**Computed ionisation energy, band gap and electron affinity of selected films with (110) faces**

The following 13 films with (110) faces were calculated with PBE, using CP2K. For each crystal the table shows the ionisation energy, band gap and electron affinity. Structural relaxation was done beforehand with r2SCAN.

```
crystal        crystal structure             film  ionisation energy (eV)  band gap (eV)  electron affinity (eV)
LiF(110)               rock salt            7.2 Å                    7.09            6.1                    0.98
Rb2SiF6(110)               Fm-3m            9.2 Å                    8.07            6.6                    1.52
Rb2Se(110)          antifluorite            5.7 Å                    3.11            1.6                    1.53
RbBr(110)              rock salt           12.4 Å                    5.37            3.7                    1.72
LaSO(110)                   Cmce            8.0 Å                    3.61            1.9                    1.72
Li2SiO3(110)              Cmc2_1            9.2 Å                    6.93            4.5                    2.46
LuPO4(110)              I4_1/amd            9.6 Å                    7.48            4.7                    2.81
Ba2YTaO6(110)              Fm-3m            6.0 Å                    4.98            2.1                    2.86
Ge(110)                  diamond  6.1 Å, H-capped                    4.59            1.2                    3.36
ZrCoBi(110)         half-Heusler            8.8 Å                    4.05            0.3                    3.79
GaCuS2(110)                I-42d            7.5 Å                    5.33            1.5                    3.86
SiO2(110)                 C222_1           13.2 Å                    6.30            1.7                    4.60
InAgSe2(110)               I-42d           12.9 Å                    5.56            0.9                    4.71
```

The band gap ranges from 0.3 eV for ZrCoBi(110) to 6.6 eV for Rb2SiF6(110). Crystals with a larger electron affinity mostly have a smaller band gap, though this is a tendency and not a strict rule. Compare LuPO4(110) with Rb2Se(110). Although LuPO4(110) has the larger electron affinity (2.81 eV versus 1.53 eV), its band gap of 4.7 eV is larger than the 1.6 eV of Rb2Se(110). With electron affinities of 1.52 eV and 1.53 eV, Rb2SiF6(110) and Rb2Se(110) are hardly different in this respect. Their band gaps, 6.6 eV and 1.6 eV, are clearly apart.